Fermi velocity and mean nearest-neighbour distance of crystals that contain palladium

Calculations with AM05 in SIESTA 5.4.2 provide the Fermi velocity and mean nearest-neighbour distance of the 12 crystals that contain palladium shown in the table below.

| crystal | structure | mean Fermi velocity (×10⁵ m/s) | mean nearest-neighbour distance (Å) |
|---|---|---|---|
| CoPdSO | R3m | 2.5 | 2.0221 |
| Fe2Pd | Fmmm | 3.4 | 2.5704 |
| FePd | CsCl type | 2.7 | 2.5955 |
| LiPd2Ge | Heusler | 7.4 | 2.5968 |
| TiZn2Pd | Heusler | 3.2 | 2.6190 |
| LiGa2Pd | Heusler | 10.7 | 2.6418 |
| PdPt3 | Cmmm | 3.3 | 2.7469 |
| TiPd | P4/mmm | 3.9 | 2.7472 |
| AgPd | P3m1 | 4.4 | 2.7682 |
| CdPd | P4/mmm | 10.9 | 2.7989 |
| AuPd | R-3m | 5.2 | 2.8131 |
| HgPd | P4/mmm | 9.5 | 2.8184 |

The mean nearest-neighbour distance is largest for HgPd, at 2.8184 Å, and smallest for CoPdSO, at 2.0221 Å. As a rule, though with some exceptions, the crystals with a higher Fermi velocity are also those with a larger mean nearest-neighbour distance. One departure concerns LiPd2Ge and PdPt3. With a Fermi velocity of 7.4 ×10⁵ m/s, LiPd2Ge exceeds PdPt3 (3.3 ×10⁵ m/s), while its mean nearest-neighbour distance, at 2.5968 Å, is smaller than that of PdPt3, at 2.7469 Å.